Computed quasiparticle mass enhancement, maximum instantaneous d-shell moment and maximum lasting d-shell moment for crystals that contain platinum

For 15 crystals that contain platinum, the quasiparticle mass enhancement, maximum instantaneous d-shell moment and maximum lasting d-shell moment were calculated in w2dynamics 1.1.5 on the bands of Quantum ESPRESSO 7.5 with PBEsol+DMFT, and the table collects the results. The structures had been relaxed beforehand with r2SCAN. The calculations assume a paramagnet at 600 K.

<table>
<tr><th>crystal</th><th>mass enhancement</th><th>max. instantaneous moment of a d shell (μB)</th><th>max. lasting moment of a d shell (μB)</th></tr>
<tr><td>PdPt (P4/mmm)</td><td>1.1</td><td>0.770</td><td>0.088</td></tr>
<tr><td>PdPt3Te5Se3 (R3)</td><td>1.0</td><td>0.804</td><td>0.037</td></tr>
<tr><td>PdPtTe4 (P-3m1)</td><td>1.0</td><td>0.824</td><td>0.044</td></tr>
<tr><td>Al7Ni5Pt2 (P2/m)</td><td>1.1</td><td>0.931</td><td>0.044</td></tr>
<tr><td>CuPtO2 (R-3m)</td><td>1.9</td><td>0.954</td><td>0.516</td></tr>
<tr><td>Al2Ni5Pt (I4/mmm)</td><td>1.7</td><td>1.007</td><td>0.185</td></tr>
<tr><td>Al7Co4NiPt2 (Pm)</td><td>1.6</td><td>1.349</td><td>0.377</td></tr>
<tr><td>Al3PtRu2 (Cmmm)</td><td>1.1</td><td>1.355</td><td>0.041</td></tr>
<tr><td>Al8Pt5Ru3 (Pm-3m)</td><td>1.1</td><td>1.368</td><td>0.151</td></tr>
<tr><td>TiPt (R-3m)</td><td>1.2</td><td>1.618</td><td>0.244</td></tr>
<tr><td>TiPtSiGe (Pmn2_1)</td><td>1.1</td><td>1.627</td><td>0.129</td></tr>
<tr><td>TiCu4Pt (F-43m)</td><td>1.1</td><td>1.643</td><td>0.124</td></tr>
<tr><td>Co6NiPt (Pmm2)</td><td>2.4</td><td>1.686</td><td>0.978</td></tr>
<tr><td>NbCo2Pt (Heusler)</td><td>2.2</td><td>1.753</td><td>0.723</td></tr>
<tr><td>VPt (Pmma)</td><td>1.5</td><td>1.971</td><td>0.488</td></tr>
</table>

Of all entries, the maximum lasting d-shell moment was largest for Co6NiPt (0.978 μB) and smallest for PdPt3Te5Se3 (0.037 μB). As a tendency, crystals with a larger maximum lasting d-shell moment also showed a larger quasiparticle mass enhancement. This did not hold for VPt and Al2Ni5Pt. VPt had a larger maximum lasting d-shell moment (0.488 μB, against 0.185 μB for Al2Ni5Pt), and yet its quasiparticle mass enhancement was smaller: 1.5 against 1.7. Taken as a group, the 3 crystals that contain cobalt averaged 0.693 μB in maximum lasting d-shell moment, the remaining ones 0.174 μB.